# Crystals that contain niobium, calculated densities of states at the Fermi level

Listed below are 6 crystals that contain niobium with their densities of states at the Fermi level, as computed with LDA in Quantum ESPRESSO. The crystal structures were relaxed beforehand with PBEsol, a different method from the one used for these values. The column of mean atomic mass depends only on the formula of each crystal, not on the calculations.

| crystal | structure | DOS at the Fermi level (states/eV per atom) | mean atomic mass (u) |
|---|---|---|---|
| HfNbNi2 | P4/mmm | 1.0 | 97.20 |
| NbRuO4 | Cmmm | 0.7 | 43.00 |
| NbVO4 | Cmmm | 0.6 | 34.64 |
| HfNb3N4 | Imm2 | 0.4 | 64.15 |
| TaNbN2 | P-6m2 | 0.2 | 75.47 |
| Nb3VN4 | Imm2 | 0.1 | 48.21 |

- The highest and lowest values of the density of states at the Fermi level are those of HfNbNi2 (1.0 states/eV per atom) and Nb3VN4 (0.1 states/eV per atom).
- No clear relation between the mean atomic mass and the density of states at the Fermi level is apparent in the table.
- Averaged over the 3 crystals that contain nitrogen, the density of states at the Fermi level is 0.2 states/eV per atom. Over the other crystals it is 0.8 states/eV per atom.